**Computed defect formation energy and maximum shift of a host atom for hydrogen interstitials**

The table lists the defect formation energy and maximum shift of a host atom of 10 hydrogen interstitials, calculated with PET-MAD-S 1.6 in UPET.

| crystal | crystal structure | defect | defect formation energy (eV) | max. shift of a host atom (Å) |
|---|---|---|---|---|
| SiGeSn2 | P3m1 | H interstitial, −0.75% biaxial strain in the (0001) plane, cell of 37 atoms | 0.9 | 0.48 |
| Ge3Sn | R3m | H interstitial, cell of 29 atoms | 0.9 | 0.44 |
| Si5Ge7Sn2 | Imm2 | H interstitial, cell of 29 atoms | 1.5 | 0.28 |
| Ca2Y2As2C | P-6m2 | H interstitial, cell of 29 atoms | -0.9 | 0.25 |
| WMoN2 | P6_3/mmc | H interstitial, cell of 33 atoms | 1.7 | 0.12 |
| Ti2CN | Pmmn | H interstitial, cell of 33 atoms | 1.4 | 0.11 |
| Zr5C3N2 | R-3m | H interstitial, cell of 41 atoms | 1.0 | 0.11 |
| WN | NiAs type | H interstitial, cell of 37 atoms | 1.9 | 0.08 |
| NbN | WC type | H interstitial, cell of 37 atoms | 0.8 | 0.06 |
| Nb5Si3 | P6_3/mcm | H interstitial, cell of 33 atoms | -0.5 | 0.05 |

The table shows no clear relation between the defect formation energy and the maximum shift of a host atom. The mean maximum shift of a host atom is 0.40 Å for the 3 crystals that contain germanium and 0.11 Å for the others.

Every defect carries no charge. The reference for exchanged atoms is the pure elements.